**Selected crystals of space group Imm2 and their calculated maximum zone-centre phonon frequency without LO shift, shear modulus, bulk modulus and minimum optical phonon frequency**

This table gives calculated values of the maximum zone-centre phonon frequency without LO shift, shear modulus, bulk modulus and minimum optical phonon frequency for 10 crystals of space group Imm2. The calculations used PET-OMAD-S and were carried out in UPET.

```
crystal      max. phonon at Γ, no LO shift (cm⁻¹)  shear modulus (GPa)  bulk modulus (GPa)  min. optical phonon at Γ (cm⁻¹)
CsRbGeI5Br                                    180                  4.3               13.11                               11
Cd2HgS3                                       288                 16.0               59.64                               33
Al2Ga3SbAs4                                   367                 34.6               59.98                               53
Zn5TeSe3S                                     289                 28.0               61.56                               47
Si2Ge3Sn                                      387                 34.1               66.48                               61
AlGa2AsP2                                     419                 41.2               73.99                               88
Al5AsP4                                       439                 41.0               79.44                               84
Ti2NbMoN2                                     674                 94.7              192.72                              144
Zr4HfCN4                                      593                141.0              233.51                              112
Hf2NbCN2                                      641                159.1              262.33                              127
```

In general, the shear modulus tends to be higher where the bulk modulus is higher. One deviation concerns Zn5TeSe3S and Al2Ga3SbAs4. The bulk modulus is higher for Zn5TeSe3S, at 61.56 GPa against 59.98 GPa, but the shear modulus of Zn5TeSe3S, 28.0 GPa, is lower than that of Al2Ga3SbAs4, 34.6 GPa.

Among the crystals in the table, Hf2NbCN2 has the highest bulk modulus, at 262.33 GPa, and CsRbGeI5Br has the lowest bulk modulus, at 13.11 GPa. On average, the bulk modulus is 229.52 GPa for the 3 crystals that contain nitrogen and 59.17 GPa for the others.

Calculations of this kind do not establish whether all of these crystals can be synthesized, and some of them exist only as theoretical structures.